Table of surface energy and ionisation energy for films that contain lanthanum

The table lists the surface energy and ionisation energy of 15 films that contain lanthanum, calculated with r2SCAN in the unnamed plane-wave code.

| crystal | crystal structure | film | surface energy (J/m²) | ionisation energy (eV) |
|---|---|---|---|---|
| LaSO(110) | Cmce | 5.4 Å | 0.96 | 4.18 |
| LaInCu2O4(010) | C2/m | 9.1 Å | 0.71 | 4.00 |
| LaBiO4(001) | C2/c | 10.3 Å | 1.04 | 5.93 |
| LaAs(001) | rock salt | 9.2 Å | 0.63 | 3.80 |
| LaSbO4(010) | Pbcn | 12.9 Å | 1.04 | 5.47 |
| La3ScGe3(11-20) | P-6m2 | 9.4 Å | 1.05 | 3.03 |
| LaAlO3(11-20) | R-3c | 10.7 Å | 1.51 | 6.43 |
| KLaTiO4(100) | P4/nmm | 7.6 Å | 0.91 | 4.76 |
| LaSi(010) | Pnma | 4.0 Å | 0.88 | 2.62 |
| La2MgMnO6(11-20) | R-3 | 11.0 Å | 1.33 | 6.04 |
| LaTaO4(110) | Cmc2_1 | 11.4 Å | 0.98 | 5.92 |
| LaNiBi(110) | half-Heusler | 4.7 Å | 0.83 | 3.28 |
| LaAs2(001) | P2_1/c | 5.1 Å | 0.98 | 3.41 |
| KLaTi2O6(100) | I-42m | 8.2 Å | 1.09 | 6.35 |
| LaHS(100) | P4/nmm | 12.2 Å | 1.02 | 4.01 |

On the whole, sorting by surface energy also sorts by ionisation energy, with some departures. La3ScGe3(11-20) goes against this: its surface energy is higher than that of KLaTiO4(100) (1.05 J/m² against 0.91 J/m²), yet its ionisation energy is lower (3.03 eV against 4.76 eV). Nearly equal surface energy does not mean nearly equal ionisation energy. For LaBiO4(001) and La3ScGe3(11-20) the surface energy is 1.04 J/m² and 1.05 J/m², the ionisation energy 5.93 eV and 3.03 eV.